Below are 7 crystals of space group P2_1/m. Their shear modulus, band gap and refractive index come from calculations with PBEsol in VASP.

| crystal | shear modulus (GPa) | band gap (eV) | long-wavelength refractive index |
|---|---|---|---|
| NaClO3 | 6.8 | 5.082 | 1.57 |
| Li2H4BrClO2 | 16.1 | 4.989 | 1.70 |
| Ba2BrClF2 | 19.9 | 4.808 | 1.80 |
| LuYO3 | 49.3 | 4.254 | 2.11 |
| LuScO3 | 47.5 | 3.891 | 2.15 |
| Si2SnN4 | 66.4 | 2.193 | 2.22 |
| TiSnO3 | 28.3 | 1.977 | 2.48 |

Si2SnN4 has the highest shear modulus in the table, at 66.4 GPa. NaClO3 has the lowest shear modulus, at 6.8 GPa. In most cases, a higher refractive index goes with a higher shear modulus. There may be exceptions. The trend does not hold for TiSnO3 and LuYO3. TiSnO3 has a refractive index of 2.48 and LuYO3 one of 2.11. Still, the shear modulus of TiSnO3 is lower: 28.3 GPa against 49.3 GPa. Calculated band gaps with PBEsol usually come out smaller than measured ones.